### Calculated change in volume per atom and gap between filled and empty levels of point defects in crystals that contain oxygen

Values of change in volume per atom and gap between filled and empty levels are given for 8 point defects in crystals that contain oxygen. They were obtained from HSE06 calculations run in the unnamed code.

| crystal | crystal structure | defect | change in volume (%) | gap between filled and empty levels (eV) |
|---|---|---|---|---|
| Si2N2O | Cmc2_1 | Se-doped, cell of 60 atoms | 1.094 | 5.970 |
| BaMoO4 | I4_1/a | 25% Sr | -3.037 | 5.644 |
| SrSnO3 | Imma | 2.78% S | 2.147 | 3.002 |
| AlCuO2 | P6_3/mmc | Co-doped, cell of 32 atoms | -0.228 | 2.753 |
| MoBi6O12 | R-3 | 8.33% S | 10.291 | 2.717 |
| ZrO2 | P4_2/nmc | Ru-doped, cell of 48 atoms | 1.383 | 2.416 |
| GaAgO2 | Pna2_1 | S-doped, cell of 32 atoms | 2.976 | 1.411 |
| Ba2LaNbO6 | C2/m | P-doped, cell of 40 atoms | 3.415 | 1.410 |

MoBi6O12 with 8.33% S has the largest change in volume per atom in the table, 10.291 %. The smallest is that of BaMoO4 with 25% Sr, -3.037 %. The table shows a broad inverse relation between gap between filled and empty levels and change in volume per atom: a larger gap between filled and empty levels usually accompanies a smaller change in volume per atom. Counter to this, MoBi6O12 with 8.33% S combines a larger gap between filled and empty levels than S-doped GaAgO2 (2.717 eV against 1.411 eV) with a larger change in volume per atom (10.291 % against 2.976 %). Co-doped AlCuO2 (gap between filled and empty levels 2.753 eV) and MoBi6O12 with 8.33% S (gap between filled and empty levels 2.717 eV) are nearly equal in gap between filled and empty levels but not in change in volume per atom, which is -0.228 % for Co-doped AlCuO2 and 10.291 % for MoBi6O12 with 8.33% S.